**Calculated effective electron mass and minimum direct gap of single layers**

We calculate the effective electron mass and minimum direct gap of 12 single layers with LDA in FLEUR, and the table below gives the results. We relax the crystal structures with r2SCAN before these calculations.

| crystal | electron mass (mₑ) | minimum direct gap (eV) |
|---|---|---|
| HgCl2 | 0.635 | 2.3 |
| CdF2 | 0.547 | 3.7 |
| SnO | 0.532 | 2.8 |
| HgBr2 | 0.523 | 2.0 |
| ZrS2 | 0.502 | 1.6 |
| CdI2 | 0.467 | 2.5 |
| CdCl2 | 0.444 | 3.7 |
| HgI2 | 0.428 | 1.7 |
| HfS2 | 0.418 | 1.9 |
| MgBr2 | 0.389 | 4.3 |
| PbO | 0.341 | 2.5 |
| GaTe | 0.273 | 1.7 |

ZrS2 gives the smallest minimum direct gap we find in this table, 1.6 eV, while MgBr2 gives the largest minimum direct gap, 4.3 eV. In this table, effective electron mass and minimum direct gap show no clear relation. For the remaining crystals the mean minimum direct gap is 2.3 eV, while for the 3 that contain cadmium it is 3.3 eV.